**Band gap and mean nearest-neighbour distance of crystals of space group P-3m1 that contain oxygen**

This data set contains 8 crystals of space group P-3m1 that contain oxygen. For each, VASP with r2SCAN provides the calculated band gap and mean nearest-neighbour distance.

| crystal | band gap (eV) | mean nearest-neighbour distance (Å) |
|---|---|---|
| Ba2SrV3O9 | 0.0 | 2.1134 |
| Sr3Sc2TiO9 | 0.0 | 2.1575 |
| Ba3Ta2CoO9 | 0.0 | 2.1651 |
| Pr2O3 | 0.3 | 2.3784 |
| GaInAg2O4 | 0.8 | 2.0793 |
| Ba2CaTi3O9 | 2.2 | 2.1350 |
| Ga2O3 | 3.0 | 1.9457 |
| Ca4Nb2O9 | 3.5 | 2.0777 |

- As a rule, though not without exceptions, the mean nearest-neighbour distance is smaller where the band gap is larger.
- Compare Pr2O3 with Ba2SrV3O9: Pr2O3 has a larger band gap (0.3 eV against 0.0 eV), and still its mean nearest-neighbour distance is larger (2.3784 Å against 2.1134 Å).
- The table's largest mean nearest-neighbour distance belongs to Pr2O3 (2.3784 Å), its smallest to Ga2O3 (1.9457 Å).